## Table of computed mean nearest-neighbour distance and surface energy for films that contain oxygen

Calculations with MACE-MPA-0 in MACE 0.3.16 provided the mean nearest-neighbour distance and surface energy of the 12 films that contain oxygen collected in the following table.

| crystal | crystal structure | film | mean nearest-neighbour distance (Å) | surface energy (J/m²) |
|---|---|---|---|---|
| Ga2O3(100) | C2/m | 6.0 Å | 1.88 | 0.393 |
| LiTi2O4(010) | Imm2 | 4.0 Å | 1.91 | 0.454 |
| Al2O3(100) | C2/m | 11.6 Å | 1.80 | 0.632 |
| Zn3CdO4(11-20) | P3m1 | 4.9 Å | 1.96 | 0.787 |
| HfSnO4(100) | Cmmm | 13.6 Å | 2.05 | 0.870 |
| ZrHfO4(110) | I4_1/a | 7.2 Å | 2.03 | 0.887 |
| La2SO6(001) | C2/c | 15.9 Å | 1.87 | 0.890 |
| MgO(11-20) | P6_3/mmc | 5.2 Å | 1.99 | 1.109 |
| HfTiO4(010) | P2_12_12 | 7.6 Å | 1.93 | 1.113 |
| ZrSiO4(110) | I4_1/amd | 4.7 Å | 1.74 | 1.130 |
| HfO2(001) | rutile | 9.6 Å | 1.98 | 1.774 |
| Mg2ZnCdO4(010) | Amm2 | 8.0 Å | 1.96 | 2.571 |

In the present set, the surface energy offers no clear indication of the mean nearest-neighbour distance. The values of the surface energy span the interval between 0.393 J/m², found for Ga2O3(100), and 2.571 J/m², found for Mg2ZnCdO4(010).